For 8 crystals that contain arsenic, the band gaps were calculated with LDA+SOC using GPAW, and the results are collected in the table. Before these calculations, the structures were relaxed with r2SCAN. Unlike the other columns, the mean atomic mass did not come from the calculations. It followed directly from the formula.

| crystal | structure | mean atomic mass (u) | band gap (eV) |
|---|---|---|---|
| AlGa4InAs6 | P3m1 | 72.52 | 0.0 |
| NiAs2 | Pnnm | 69.51 | 0.0 |
| GaIn2As2N | I-4m2 | 77.20 | 0.0 |
| AlInSbAs | P3m1 | 84.62 | 0.0 |
| Al2InSbAs2 | Imm2 | 73.40 | 0.2 |
| AlGa4As4P | Imm2 | 63.65 | 0.7 |
| AlInAsP | Pmm2 | 61.92 | 0.8 |
| Al3InAsP3 | Pmm2 | 45.45 | 1.2 |

On the whole, the band gap was smaller where the mean atomic mass was higher, although the tendency was not strict. The tendency did not hold for Al2InSbAs2 and NiAs2. Although the mean atomic mass of Al2InSbAs2 was higher (73.40 u, compared with 69.51 u), its band gap came out larger (0.2 eV, compared with 0.0 eV).